Crystals that contain titanium: density, maximum zone-centre phonon frequency without LO shift and formation energy

I calculated the density, maximum zone-centre phonon frequency without LO shift and formation energy of 12 crystals that contain titanium with SevenNet-l3i5 in SevenNet, and the table below lists the results. Unlike the other columns, the mean atomic mass is not computed but read off the formula.

```
crystal	structure	mean atomic mass (u)	density (g/cm³)	max. phonon at Γ, no LO shift (cm⁻¹)	formation energy (eV/atom)
TiZn	CsCl type	57	6.031	223	-0.2132
TiRh7	Fm-3m	96	11.162	242	-0.3295
TiTaSi3Ge	C2	64	7.174	413	-0.4679
TiTaRu2	P4/mmm	108	11.668	208	-0.5829
Ti3AlC	Pm-3m	37	4.148	596	-0.6651
TiPtSi	F222	90	9.830	311	-0.7412
TiNbN2	P-6	42	6.194	623	-1.2517
TiSn3O6	P4/mmm	50	6.339	737	-1.7120
ZrHf2TiN4	P4mm	69	10.036	577	-1.7450
TiAlBi2O6	Fm-3m	59	8.416	773	-1.9881
SrTi2PbO6	I-42m	49	6.535	780	-2.7171
Ba3Ti2SnO9	P4/mmm	51	6.252	665	-2.7810
```

SrTi2PbO6 has the highest maximum zone-centre phonon frequency without LO shift in the table (780 cm⁻¹), and TiTaRu2 has the lowest maximum zone-centre phonon frequency without LO shift (208 cm⁻¹). The formation energy and the maximum zone-centre phonon frequency without LO shift tend to move in opposite directions in this table, although a few rows break the pattern. I note TiRh7 as an exception. Against TiTaRu2, it has the higher formation energy (-0.3295 eV/atom against -0.5829 eV/atom), while its maximum zone-centre phonon frequency without LO shift is higher (242 cm⁻¹ against 208 cm⁻¹). I split the table: the 4 crystals that contain oxygen average 739 cm⁻¹ in maximum zone-centre phonon frequency without LO shift, the remaining ones 399 cm⁻¹.